Data on crystals of space group F-43m: formation energy and minimum optical phonon frequency

The table below lists the formation energy and minimum optical phonon frequency of 10 crystals of space group F-43m, calculated with PBE in VASP 6.6.1.

```
crystal     formation energy (eV/atom)  min. optical phonon at Γ (cm⁻¹)
SrCaHfTiO6                       -3.22                           -180.2
LaTiAlSnO6                       -2.75                           -146.5
SrHfTiSnO6                       -2.80                           -143.0
CsRbHfCl6                        -2.05                             18.9
CsClO4                           -0.66                             22.9
Na2InTl                          -0.13                             72.2
GaW4S8                           -0.65                             73.6
Li2CdPt                          -0.46                            123.4
MgZnGa4O8                        -1.95                            127.1
TiTaAlMo                         -0.22                            156.8
```

On the whole, the minimum optical phonon frequency follows the formation energy, with a higher formation energy usually accompanied by a higher minimum optical phonon frequency. Compared with MgZnGa4O8, Na2InTl has the higher formation energy (-0.13 eV/atom against -1.95 eV/atom), but its minimum optical phonon frequency, 72.2 cm⁻¹, is lower than the 127.1 cm⁻¹ of MgZnGa4O8. Averaged over the 3 crystals that contain hafnium, the minimum optical phonon frequency is -101.4 cm⁻¹, compared with 61.4 cm⁻¹ for the rest. At 156.8 cm⁻¹, the minimum optical phonon frequency of TiTaAlMo is the highest in the table, while SrCaHfTiO6 has the lowest, -180.2 cm⁻¹. By convention, the table gives imaginary frequencies with a minus sign. Any negative entry signals that the structure is not stable in its present form.